# Computed density and Fermi velocity for elemental crystals

The table below lists the calculated density and Fermi velocity of 16 elemental crystals. All values were obtained with HSE06 in the unnamed code.

```
crystal  structure  density (g/cm³)  mean Fermi velocity (×10⁵ m/s)
Mo            Fddd             10.2                            5.94
In             bcc              7.0                           15.79
Rh             fcc             12.7                            8.12
Pt          I4/mmm             21.2                            8.15
Pt             fcc             21.4                            5.00
In             hcp              7.1                           15.25
Rh        P6_3/mmc             12.7                            4.84
V             Fddd              6.4                            5.06
Ti            Fddd              4.6                            3.22
Ir             hcp             22.8                            6.76
Nb             bcc              8.7                            6.68
Nb            Fddd              8.5                            6.41
Ti             hcp              4.6                            4.21
Pt             bcc             21.2                            9.08
Rh          I4/mmm             12.4                            9.45
Cu             hcp              8.8                           13.01
```

Across these crystals, knowing the Fermi velocity says little about the density. The Fermi velocity of Pt (fcc) (5.00 ×10⁵ m/s) is close to that of V (5.06 ×10⁵ m/s), whereas their density is clearly different (21.4 g/cm³ and 6.4 g/cm³).